### Crystals of space group P4/nmm: elastic constant C33 and linear thermal expansion coefficient at 300 K

The table below lists the elastic constant C33 and linear thermal expansion coefficient at 300 K of 9 crystals of space group P4/nmm, calculated with PBEsol in VASP.

```json
[
  {"crystal": "TiAu", "C33 (GPa)": 230, "linear thermal expansion at 300 K (×10⁻⁶/K)": 9.54},
  {"crystal": "TiAg", "C33 (GPa)": 166, "linear thermal expansion at 300 K (×10⁻⁶/K)": 11.30},
  {"crystal": "HfCd", "C33 (GPa)": 106, "linear thermal expansion at 300 K (×10⁻⁶/K)": 12.30},
  {"crystal": "SrZnSbF", "C33 (GPa)": 61, "linear thermal expansion at 300 K (×10⁻⁶/K)": 17.44},
  {"crystal": "CaZnSbF", "C33 (GPa)": 74, "linear thermal expansion at 300 K (×10⁻⁶/K)": 19.19},
  {"crystal": "BaCuSF", "C33 (GPa)": 100, "linear thermal expansion at 300 K (×10⁻⁶/K)": 21.51},
  {"crystal": "RbLiS", "C33 (GPa)": 39, "linear thermal expansion at 300 K (×10⁻⁶/K)": 27.60},
  {"crystal": "NaLiSe", "C33 (GPa)": 56, "linear thermal expansion at 300 K (×10⁻⁶/K)": 28.69},
  {"crystal": "PbBrF", "C33 (GPa)": 48, "linear thermal expansion at 300 K (×10⁻⁶/K)": 29.59}
]
```

The elastic constant C33 ranges from 39 GPa for RbLiS up to 230 GPa for TiAu. In most cases, a crystal with a higher elastic constant C33 has a smaller linear thermal expansion coefficient at 300 K, though this should be read as a tendency rather than a strict rule. The tendency does not hold for BaCuSF and SrZnSbF. With a higher elastic constant C33 (100 GPa against 61 GPa), BaCuSF still has a larger linear thermal expansion coefficient at 300 K (21.51 ×10⁻⁶/K against 17.44 ×10⁻⁶/K).